This section records the effective hole mass, band gap and effective electron mass calculated for 17 crystals that contain gallium. All values came from GLLB-SC calculations carried out in GPAW 26.7.0. Relaxation of the crystal structures had been carried out beforehand with r2SCAN+D3(BJ).

| crystal | structure | hole mass (mₑ) | band gap (eV) | electron mass (mₑ) |
|---|---|---|---|---|
| GaIn3Se4 | P3m1 | 0.240 | 0.974 | 0.122 |
| Ga2TeSe | P6_3mc | 0.292 | 1.094 | 0.139 |
| GaInSe2 | P3m1 | 0.301 | 1.174 | 0.131 |
| GaInSe2 | P-6m2 | 0.312 | 1.270 | 0.131 |
| Ga4TeSe3 | Cm | 0.314 | 1.414 | 0.162 |
| Ga3InSe3S | P3m1 | 0.366 | 1.459 | 0.182 |
| Ga6TeSe5 | Cm | 0.324 | 1.558 | 0.145 |
| Ga3In3Se4S2 | Cm | 0.369 | 1.563 | 0.172 |
| Ga8TeSe6S | Cm | 0.340 | 1.598 | 0.175 |
| GaTe | C2/m | 0.376 | 1.608 | 0.241 |
| Al2Ga6Te3Se3S2 | Pm | 0.416 | 1.682 | 0.565 |
| GaSe | P6_3mc | 0.324 | 1.736 | 0.144 |
| GaSe | R3m | 0.329 | 1.749 | 0.145 |
| GaSe | P-6m2 | 0.329 | 1.755 | 0.144 |
| Ga2TeSe | Cm | 0.464 | 1.822 | 0.218 |
| Ga4Se3S | Cm | 0.389 | 2.010 | 0.193 |
| GaS | P-6m2 | 0.530 | 2.738 | 0.555 |

Crystals with a larger effective hole mass tended to have a larger band gap as well. One exception was Ga3InSe3S, whose effective hole mass of 0.366 mₑ was larger than the 0.324 mₑ of GaSe (P6_3mc), while its band gap, 1.459 eV, was smaller than that of GaSe (P6_3mc), 1.736 eV. Splitting the table gave a mean band gap of 1.288 eV for the 5 crystals that contain indium and of 1.730 eV for the others. No crystal in the table exceeded GaS in band gap (2.738 eV), and none fell below GaIn3Se4 (0.974 eV).